**Crystals of space group Cmmm that contain silicon: minimum optical phonon frequency and maximum zone-centre phonon frequency without LO shift**

Calculations with PET-OMat-S in UPET 0.3.1 were carried out for 12 crystals of space group Cmmm that contain silicon. The table lists the resulting minimum optical phonon frequency and maximum zone-centre phonon frequency without LO shift.

| crystal | min. optical phonon at Γ (cm⁻¹) | max. phonon at Γ, no LO shift (cm⁻¹) |
|---|---|---|
| HfSi3O8 | 44 | 889.88 |
| HfSiN | -377 | 678.71 |
| CrWSi4 | 188 | 461.94 |
| BaScInSi2 | 21 | 448.18 |
| WMoSi4 | 182 | 427.21 |
| TiW2MoSi8 | 102 | 417.10 |
| VMoSi4 | 190 | 408.65 |
| Ni3RuSi8 | 84 | 403.06 |
| FeSiGe | 100 | 400.26 |
| NbVSi2 | -103 | 399.01 |
| ZrTi2VSi4 | 103 | 386.84 |
| ZrTi2NbSi4 | -69 | 383.56 |

The minimum optical phonon frequency ranged from -377 cm⁻¹ for HfSiN to 190 cm⁻¹ for VMoSi4. No clear relation between the minimum optical phonon frequency and the maximum zone-centre phonon frequency without LO shift was found in this table.

The phonon frequencies were tabulated with imaginary values listed as negative numbers. Where a negative frequency appeared, the structure was judged not to be stable in this form.